Table of mean nearest-neighbour distance, density and maximum zone-centre phonon frequency without LO shift for 12 crystals of space group Cmcm that contain sulfur. The calculations were done in UPET with PET-OMat-S. The mean atomic mass doesn't depend on the calculations at all. It follows from the formula.

| crystal | mean nearest-neighbour distance (Å) | mean atomic mass (u) | density (g/cm³) | max. phonon at Γ, no LO shift (cm⁻¹) |
|---|---|---|---|---|
| SrPtS2O | 2.40 | 73 | 5.991 | 531 |
| CuAgS | 2.33 | 68 | 5.955 | 303 |
| BaCu2S3 | 2.45 | 60 | 4.761 | 307 |
| ZrCuAgS3 | 2.45 | 60 | 5.292 | 329 |
| SrPdS2O | 2.22 | 55 | 4.751 | 489 |
| LiZrCuS3 | 2.41 | 43 | 3.926 | 336 |
| CoHS2 | 1.94 | 31 | 3.677 | 1119 |
| NiHS2 | 1.94 | 31 | 3.587 | 1067 |
| TiHS2 | 2.03 | 28 | 3.057 | 1057 |
| CoSO4 | 1.58 | 26 | 3.718 | 1152 |
| MnSO4 | 1.60 | 25 | 3.308 | 1163 |
| Na2SO4 | 1.74 | 20 | 2.596 | 1126 |

In most cases the crystal with the higher maximum zone-centre phonon frequency without LO shift has the smaller mean nearest-neighbour distance. Not every pair follows it. For ZrCuAgS3 the maximum zone-centre phonon frequency without LO shift is 329 cm⁻¹ and for CuAgS it is 303 cm⁻¹, but the mean nearest-neighbour distance of ZrCuAgS3 (2.45 Å) is larger than that of CuAgS (2.33 Å). The maximum zone-centre phonon frequency without LO shift of MnSO4 is highest in the table at 1163 cm⁻¹, while that of CuAgS is lowest at 303 cm⁻¹.